Crystals of two elements: net spin moment per atom and mean nearest-neighbour distance

Below you find the net spin moment per atom and mean nearest-neighbour distance of 9 crystals of two elements. None of these values were measured. They were calculated with PBE+D3(BJ) in VASP 6.6.1.

```
crystal  structure  net moment per atom (μB)  mean nearest-neighbour distance (Å)
VSe2          R-3m                     0.147                               2.4705
CeTe3         Cmcm                     0.173                               3.1525
VF4           Cmmm                     0.200                               1.8341
VTe2     CdI2 type                     0.236                               2.6753
CuCl2    CdI2 type                     0.333                               2.4207
MnO2          Pnnm                     1.000                               1.8887
MnO2          Pnma                     1.000                               1.8963
MnO2      I4_1/amd                     1.000                               1.8882
MnI2        P4/mmm                     1.620                               2.7274
```

Next, compare the mean nearest-neighbour distance with the net spin moment per atom. In this table, the two show no clear relation. Take the 4 crystals that contain manganese. Their net spin moment per atom averages 1.155 μB. The other crystals average 0.218 μB.